For 14 crystals that contain phosphorus, the maximum zone-centre phonon frequency without LO shift, formation energy and mean nearest-neighbour distance were calculated with SevenNet-0 in SevenNet and collected in the table below. The mean atomic mass listed for each crystal followed from its formula and was not computed.

```
crystal              mean atomic mass (u)  max. phonon at Γ, no LO shift (cm⁻¹)  formation energy (eV/atom)  mean nearest-neighbour distance (Å)
Ca2SbPSe6 (Fm-3m)                    70.7                                   253                      -0.555                                 2.69
Mn3Cu3Sb2P (P3m1)                    70.0                                   256                       0.107                                 2.50
Ga3Sb2P (I-4m2)                      80.6                                   291                      -0.187                                 2.55
La2Ga2SbAsP2 (Pmm2)                  84.5                                   291                      -0.503                                 2.58
GaIn4As2P3 (I-4m2)                   77.2                                   305                      -0.242                                 2.56
ZnGeP2 (I-42d)                       50.0                                   307                      -0.224                                 2.37
NaYZn6P5 (I4mm)                      50.7                                   315                      -0.356                                 2.54
NbAsP (Cm)                           66.3                                   364                      -0.586                                 2.52
Al5As4P (I-4)                        46.6                                   375                      -0.526                                 2.43
Ca2SbPS6 (Fm-3m)                     42.5                                   409                      -0.603                                 2.55
In5SbP2N2 (R3m)                      78.6                                   433                       0.133                                 2.37
TaPO (P2_1/c)                        76.0                                   589                      -1.419                                 2.17
AlBP2 (P-4m2)                        24.9                                   600                      -0.302                                 2.11
AlPO4 (I-4)                          20.3                                  1083                      -2.705                                 1.57
```

The highest maximum zone-centre phonon frequency without LO shift was calculated for AlPO4, at 1083 cm⁻¹, and the lowest maximum zone-centre phonon frequency without LO shift for Ca2SbPSe6, at 253 cm⁻¹. A larger mean nearest-neighbour distance mostly went together with a lower maximum zone-centre phonon frequency without LO shift. Not every crystal followed this tendency. Ca2SbPS6, with a mean nearest-neighbour distance of 2.55 Å, had a larger mean nearest-neighbour distance than ZnGeP2 (2.37 Å), yet its maximum zone-centre phonon frequency without LO shift of 409 cm⁻¹ was higher than the 307 cm⁻¹ of ZnGeP2.